Crystals that contain niobium compared by Drude plasma energy and maximum zone-centre phonon frequency without LO shift

Here we have 9 crystals that contain niobium, and for each one the Drude plasma energy and maximum zone-centre phonon frequency without LO shift were calculated with PBEsol, using the unnamed code.

| crystal | structure | Drude plasma energy (eV) | max. phonon at Γ, no LO shift (cm⁻¹) |
|---|---|---|---|
| NbRu2 | I4/mmm | 5.92 | 233.67 |
| TiNbRhMo | F-43m | 4.12 | 242.03 |
| NbVMo2 | P4/mmm | 8.09 | 283.57 |
| NbSi2 | Fddd | 3.88 | 412.60 |
| Zr2NbCN2 | P3m1 | 6.50 | 613.93 |
| HfNb2C3 | P-3m1 | 5.42 | 633.90 |
| ZrNb2CN2 | Imm2 | 6.80 | 650.53 |
| NbW2CN2 | P3m1 | 4.34 | 702.46 |
| NbH2 | fluorite | 6.04 | 1300.24 |

As far as this table goes, the Drude plasma energy and the maximum zone-centre phonon frequency without LO shift have no clear connection. Of all the crystals here, the Drude plasma energy is highest for NbVMo2 (8.09 eV) and lowest for NbSi2 (3.88 eV).